# Calculated band gap, ionisation energy and electron affinity for films that contain aluminium

The values in the following table are band gap, ionisation energy and electron affinity for 16 films that contain aluminium, all computed with LAK in VASP 6.6.1. These calculations start from structures relaxed earlier with r2SCAN.

| crystal | crystal structure | film | band gap (eV) | ionisation energy (eV) | electron affinity (eV) |
|---|---|---|---|---|---|
| Al2GaSb3(010) | Imm2 | 13.1 Å | 0.9 | 4.881 | 3.934 |
| AlAs(10-10) | wurtzite | 10.4 Å | 2.1 | 5.646 | 3.523 |
| AlGa2Sb2As(010) | Imm2 | 8.6 Å | 1.0 | 4.840 | 3.797 |
| Al5SbAs2P2(010) | Imm2 | 8.1 Å | 1.1 | 5.108 | 3.995 |
| ScAl5N6(010) | C2/m | 13.2 Å | 1.4 | 4.848 | 3.465 |
| Sc4AlN5(010) | Immm | 8.9 Å | 1.0 | 3.891 | 2.899 |
| Al2Ga3InSb6(010) | Cm | 13.1 Å | 0.9 | 4.781 | 3.842 |
| AlIn2Sb3(11-20) | P3m1 | 9.1 Å | 1.1 | 4.848 | 3.725 |
| Al2GaIn2P5(11-20) | R3m | 6.0 Å | 1.1 | 5.758 | 4.682 |
| Al2PN(11-20) | R3m | 3.5 Å | 3.2 | 6.155 | 2.924 |
| AlInSbP(11-20) | P3m1 | 6.4 Å | 1.2 | 5.351 | 4.198 |
| AlN(110) | zinc blende | 6.2 Å | 3.0 | 5.938 | 2.927 |
| AlSb(11-20) | wurtzite | 6.5 Å | 0.9 | 5.229 | 4.322 |
| Al4GaSb5(100) | Imm2 | 8.7 Å | 1.1 | 4.989 | 3.880 |
| Al4GeO8(001) | C2/m | 22.7 Å | 3.0 | 6.904 | 3.917 |
| Al3GaInP5(11-20) | R3m | 3.9 Å | 2.7 | 6.195 | 3.542 |

Broadly, a larger band gap comes with a higher ionisation energy in this table, although the pattern is not strict. The tendency does not hold for ScAl5N6(010) and AlSb(11-20). Although ScAl5N6(010) has the larger band gap, 1.4 eV compared with 0.9 eV, its ionisation energy of 4.848 eV is lower than the 5.229 eV of AlSb(11-20). Comparing AlGa2Sb2As(010) with Al2GaSb3(010) gives one more exception. The ionisation energy of AlGa2Sb2As(010) is lower than that of Al2GaSb3(010) (4.840 eV and 4.881 eV), even though AlGa2Sb2As(010) has the larger band gap (1.0 eV and 0.9 eV). Among the 8 crystals that contain antimony, the mean ionisation energy is 5.003 eV, compared with 5.667 eV for the remaining ones.